### Computed band gaps of crystals that contain oxygen

Calculations with HSE06 in the unnamed code supplied the band gaps shown here for 11 crystals that contain oxygen. Structures used here were relaxed beforehand with PBEsol. Unlike the other columns, the mean atomic mass comes directly from the formula, not from calculation.

| crystal | structure | mean atomic mass (u) | band gap (eV) |
|---|---|---|---|
| TiO2 | P6_222 | 26.6 | 5.09 |
| V2ZnO6 | C2 | 29.3 | 4.11 |
| NbAlO4 | P2_1 | 30.6 | 4.06 |
| SrTiO3 | cubic perovskite | 36.7 | 3.34 |
| HfTiNb2O8 | Pmmm | 45.0 | 0.00 |
| La2TiFeO6 | P4/mmm | 47.8 | 0.00 |
| DyNbO4 | P2/c | 53.2 | 4.70 |
| ErNbO4 | I-4m2 | 54.0 | 0.00 |
| PbTiO3 | cubic perovskite | 60.6 | 2.70 |
| ScFeBi2O6 | P4/mmm | 61.5 | 0.00 |
| Nb2SnPb3O9 | P4/mmm | 71.3 | 0.00 |

Band gap and mean atomic mass tend to move in opposite directions here: where the band gap is larger, the mean atomic mass is usually lower. DyNbO4 and SrTiO3 run against this tendency: DyNbO4 has the larger band gap of the two (4.70 eV against 3.34 eV), yet its mean atomic mass is higher (53.2 u against 36.7 u).